### Summary of distance to the site's neighbours and maximum gap near the Fermi level for point defects in crystals that contain iodine

Calculations with r2SCAN+rVV10, carried out in the unnamed code, provide the distance to the site's neighbours and maximum gap near the Fermi level of the 10 point defects in crystals that contain iodine listed below.

| crystal | crystal structure | defect | mean distance to neighbours (Å) | max. gap near the Fermi level (eV) |
|---|---|---|---|---|
| NiIClO8 | R3 | N-doped, cell of 33 atoms | 1.4928 | 1.198 |
| ZnAg2I4 | Pmn2_1 | Li-doped, cell of 28 atoms | 2.7187 | 2.577 |
| PbI2 | P3m1 | S-doped, cell of 36 atoms | 2.7782 | 2.522 |
| ZrPI | – | 11.1% Te, sheet | 2.9706 | 1.678 |
| AgBiAsI | R3m | 25% S | 2.9966 | 0.569 |
| Ge3I5Br | P3m1 | 16.7% In | 3.0931 | 0.333 |
| SnPb2I6 | P-3m1 | Te-doped, cell of 36 atoms | 3.1004 | 2.047 |
| SbI3 | R-3 | Pb-doped, −0.5% biaxial strain in the (0001) plane, cell of 32 atoms | 3.1649 | 2.265 |
| Ga2SnI6 | R3 | Pb-doped, cell of 36 atoms | 3.2606 | 2.230 |
| TlI | Cmcm | Br-doped, cell of 24 atoms | 3.4773 | 2.451 |

The distance to the site's neighbours and the maximum gap near the Fermi level of these crystals do not appear to be related in any clear way.